The volume per atom and band gap of the 10 crystals of space group P4/mmm in the following table are calculated values, obtained with PBE+D4 as implemented in CP2K. The mean atomic mass is fixed by the formula of each crystal and is therefore not a calculated quantity.

| crystal | volume per atom (Å³) | band gap (eV) | mean atomic mass (u) |
|---|---|---|---|
| ZnCdO2 | 11.87 | 0.0 | 52 |
| Mg2AgAu | 17.84 | 0.0 | 88 |
| NaCaO2 | 13.84 | 0.0 | 24 |
| AgSe3 | 21.61 | 0.0 | 86 |
| Ba2CaBiN | 31.37 | 0.0 | 108 |
| CuSe3 | 20.91 | 0.0 | 75 |
| AuSe3 | 21.56 | 0.0 | 108 |
| KAgCl2 | 25.79 | 1.5 | 54 |
| CsRbH2 | 29.30 | 2.1 | 55 |
| RbKBr2 | 39.38 | 4.2 | 71 |

In general, a larger volume per atom goes along with a larger band gap in this set. Ba2CaBiN and KAgCl2 go against this: Ba2CaBiN has the larger volume per atom of the two (31.37 Å³ against 25.79 Å³), yet its band gap is smaller (0.0 eV against 1.5 eV).

Of all the crystals in the table, RbKBr2 shows the largest volume per atom (39.38 Å³) and ZnCdO2 the smallest (11.87 Å³). The volume per atom varies without a consistent direction in the series CuSe3 20.91 Å³, AgSe3 21.61 Å³, AuSe3 21.56 Å³.